Crystals of space group P1: volume per atom and net spin moment per atom

We look at 10 crystals of space group P1. The table gives their volume per atom and net spin moment per atom. The values were calculated in VASP 6.6.1 with PBE+U. The mean atomic mass is not a calculated result. It follows from the formula.

| crystal | volume per atom (Å³) | net moment per atom (μB) | mean atomic mass (u) |
|---|---|---|---|
| La3V2Sb3O14 | 13.73 | 0.00 | 50.36 |
| Ba3FeGe5O14 | 15.09 | 0.17 | 45.87 |
| La3ZrCo5O14 | 13.53 | 0.17 | 44.63 |
| InFeMo2O8 | 12.00 | 0.42 | 40.88 |
| Sr3VFe2O8 | 13.32 | 0.29 | 39.53 |
| SrMn2Ge2O8 | 14.58 | 0.61 | 36.21 |
| BaCo2Si2O8 | 15.63 | 0.61 | 33.80 |
| NaVAgF6 | 15.41 | 0.11 | 32.87 |
| Ca3TiMn2O8 | 12.39 | 0.29 | 29.00 |
| Na8VO6 | 15.05 | 0.07 | 22.06 |

BaCo2Si2O8 has the largest volume per atom in the table, 15.63 Å³. The smallest volume per atom belongs to InFeMo2O8, with 12.00 Å³. Compare the volume per atom with the mean atomic mass. No clear pattern appears. A similar volume per atom does not mean a similar mean atomic mass. Ba3FeGe5O14 and Na8VO6 show this. Their volume per atom values are 15.09 Å³ and 15.05 Å³. Their mean atomic mass values are 45.87 u and 22.06 u.